# Calculated maximum gap near the Fermi level and maximum atomic spin moment of point defects in crystals that contain arsenic

The table below lists the maximum gap near the Fermi level and maximum atomic spin moment of 8 point defects in crystals that contain arsenic. All values were calculated with SCAN in VASP. Before these calculations, the structures were relaxed with a different method, r2SCAN.

| crystal | crystal structure | defect | max. gap near the Fermi level (eV) | max. spin moment of an atom (μB) |
|---|---|---|---|---|
| GaAs | zinc blende | Fe-doped, cell of 32 atoms | 0.303 | 3.554 |
| MgSiAs2 | I-42d | As vacancy, cell of 31 atoms | 0.337 | 0.112 |
| Tl3AsSe3 | R3m | I-doped, cell of 28 atoms | 0.610 | 0.174 |
| Al3As2P | Imm2 | Ti-doped, cell of 30 atoms | 0.818 | 0.861 |
| Al5AsP4 | Imm2 | Al vacancy (next to 1 As and 3 P), cell of 29 atoms | 0.820 | 0.309 |
| Ga3AsP2 | Cm | Ga vacancy (site 4 of 6), cell of 35 atoms | 1.057 | 0.178 |
| KNa2AsO4 | I-42m | Si-doped, cell of 32 atoms | 3.903 | 0.215 |
| LiAsF6 | R-3 | Sn-doped, cell of 32 atoms | 6.239 | 0.129 |

The maximum atomic spin moment and the maximum gap near the Fermi level do not appear to be related in any clear way for these crystals.